For a first look at point defects in crystals that contain germanium, the table shows the density of states near the Fermi level and substitution energy of 11 of them, as calculated with PBEsol in the unnamed code.

```
crystal,crystal structure,defect,DOS within 0.4 eV of the Fermi level (states/eV per atom),substitution energy (eV)
Hf4Co7Ge6,Im-3m,"Ta-doped, cell of 34 atoms",0.570,1.287
HfWGeC,R3m,"O-doped, cell of 28 atoms",0.496,-1.008
TiVGe4,F222,"Nb-doped, cell of 36 atoms",0.450,-0.560
Hf2Ge,I4/mcm,"Ta-doped, cell of 24 atoms",0.423,0.460
MnCo2Ge,Heusler,"Al-doped, cell of 32 atoms",0.412,-0.467
Ti4Si5Ge3,C2,"Al-doped, cell of 36 atoms",0.387,0.232
GaIn3GeTe5,Imm2,"As-doped, cell of 30 atoms",0.382,0.428
Si4GeC2,R3m,"As-doped, cell of 42 atoms",0.215,0.166
Si5Ge4C,R3m,"Bi-doped, cell of 30 atoms",0.137,1.450
Si4GeC3,Amm2,"Sn-doped, cell of 32 atoms",0.125,2.082
Si3Ge2SnC2,P3m1,"Al-doped, cell of 32 atoms",0.089,-1.336
```

Of all the crystals in the table, Ta-doped Hf4Co7Ge6 has the highest density of states near the Fermi level, 0.570 states/eV per atom, and Al-doped Si3Ge2SnC2 has the lowest, 0.089 states/eV per atom. The substitution energy does not follow the density of states near the Fermi level in any clear way for these crystals. If you take only the 5 crystals that contain silicon, their density of states near the Fermi level averages 0.191 states/eV per atom, compared with 0.456 states/eV per atom for the rest. A quick note on the defects: they are neutral, and the energies refer to atoms exchanged with the pure elements.